Calculated with PBE in SIESTA, the mean nearest-neighbour distance, surface energy and work function of 10 films with (100) faces are summarized in the following table.

| crystal | crystal structure | film | mean nearest-neighbour distance (Å) | surface energy (J/m²) | work function (eV) |
|---|---|---|---|---|---|
| PdSi(100) | Pnma | 8.3 Å | 2.4513 | 1.55 | 4.74 |
| NiSi(100) | Pnma | 10.2 Å | 2.2980 | 2.24 | 4.65 |
| NiGe(100) | Pnma | 13.3 Å | 2.3826 | 1.85 | 4.42 |
| ZrCo2Si2(100) | I4/mmm | 9.3 Å | 2.3608 | 2.71 | 4.25 |
| LiCu3(100) | I4/mmm | 5.5 Å | 2.4950 | 1.38 | 3.77 |
| LaPd2Ge2(100) | I4/mmm | 6.6 Å | 2.6539 | 1.25 | 3.72 |
| TiSi2(100) | Fddd | 4.8 Å | 2.4750 | 2.03 | 3.66 |
| TaVN2(100) | Imm2 | 4.3 Å | 2.0348 | 3.26 | 3.62 |
| NbMo2(100) | Fmmm | 8.0 Å | 2.5882 | 3.22 | 3.34 |
| Rb2PtS2(100) | Immm | 7.4 Å | 2.6487 | 0.88 | 2.54 |

Crystals with a larger mean nearest-neighbour distance tend to have a lower surface energy. Exceptions do occur. NbMo2(100) has a larger mean nearest-neighbour distance than NiGe(100) (2.5882 Å against 2.3826 Å), yet its surface energy is higher (3.22 J/m² against 1.85 J/m²).